Calculated outward shift of the neighbours, defect formation energy and maximum shift of a host atom for point defects in crystals that contain oxygen

For 9 point defects in crystals that contain oxygen, the outward shift of the neighbours, defect formation energy and maximum shift of a host atom given here were computed at the MACE-MPA-0 level using MACE.

```
crystal	crystal structure	defect	mean outward shift of neighbours (Å)	defect formation energy (eV)	max. shift of a host atom (Å)
NbRuO4	Cmmm	Ru vacancy, cell of 23 atoms	0.203	0.7	0.29
Mg2TiGeO6	R3	Mg-on-Ge antisite, cell of 40 atoms	0.127	1.0	0.16
La2O3	C2/m	La vacancy, −2.4% biaxial strain in the (10-10) plane, cell of 29 atoms	0.352	1.7	0.90
Zr4HfO10	I4/m	O vacancy (next to 4 Zr), cell of 44 atoms	0.175	3.2	0.47
Zn2CdO3	P6_3mc	O vacancy (next to 1 Cd and 3 Zn), cell of 35 atoms	-0.133	3.8	0.53
Rh3IrO8	C2/m	Rh vacancy (site 2 of 2), cell of 23 atoms	0.153	4.1	0.19
Zn2Al3InO8	Cm	O vacancy (site 2 of 8), cell of 27 atoms	0.124	5.4	0.44
Mg4ZnCdO6	P2/m	O vacancy (site 3 of 4), cell of 23 atoms	0.044	7.2	0.06
HfGeO4	I4_1/a	Ge-on-Hf antisite, cell of 24 atoms	-0.034	8.2	0.20
```

The outward shifts of the neighbours and defect formation energies broadly run against each other: where the outward shift of the neighbours is larger, the defect formation energy is mostly lower. One departure concerns the O vacancy in Zr4HfO10 and the Mg-on-Ge antisite in Mg2TiGeO6. The outward shift of the neighbours is 0.175 Å for the O vacancy in Zr4HfO10 and 0.127 Å for the Mg-on-Ge antisite in Mg2TiGeO6, while the defect formation energy is 3.2 eV and 1.0 eV respectively, so the defect formation energy of the O vacancy in Zr4HfO10 is higher despite the larger outward shift of the neighbours. For the 3 entries that contain zinc, the outward shift of the neighbours averages 0.012 Å. The corresponding mean for the other entries is 0.163 Å.